Values of elastic constant C13, elastic constant C44, elastic constant C12 and shear modulus for 14 crystals of space group R-3m follow. They were calculated with PET-OMat-S in UPET.

```
crystal     C13 (GPa)  C44 (GPa)  C12 (GPa)  shear modulus (GPa)
CdPbTe2          31.5      16.49       30.9                 14.9
Li5BrCl4         13.5      17.21       17.9                 19.0
In2FeCu4Mo       83.9      22.41       97.2                 28.3
Li3Ni3RuO8       37.9      25.00       63.4                 44.9
YTaP2Cl2         48.6      25.80       68.3                 16.4
LaGdH6           20.8      30.06       43.8                 35.3
Ge2Pb3Se5        37.7      42.44       23.0                 27.6
RbNbN2           29.7      43.34       73.5                 77.0
MnFe4Ni2         74.5      43.63      113.1                 48.2
Fe2CoNi          96.7      45.36      135.1                 47.8
GdYAs2           48.9      58.19       35.4                 44.0
CoMoSi4         103.6     116.17      134.0                 77.2
Mn3Co4           50.1     126.26       92.6                139.5
Hf3Nb2N5        208.1     172.41      164.1                122.2
```

Of all entries, Hf3Nb2N5 has the highest elastic constant C13 and Li5BrCl4 the lowest elastic constant C13, at 208.1 GPa and 13.5 GPa. Where the elastic constant C12 is higher, the elastic constant C13 is mostly higher as well. RbNbN2 is an exception: its elastic constant C12 is higher than that of GdYAs2 (73.5 GPa against 35.4 GPa), yet its elastic constant C13 is lower (29.7 GPa against 48.9 GPa). Likewise, LaGdH6 has a higher elastic constant C12 than Ge2Pb3Se5 (43.8 GPa against 23.0 GPa), and its elastic constant C13 (20.8 GPa) is nonetheless lower than that of Ge2Pb3Se5 (37.7 GPa).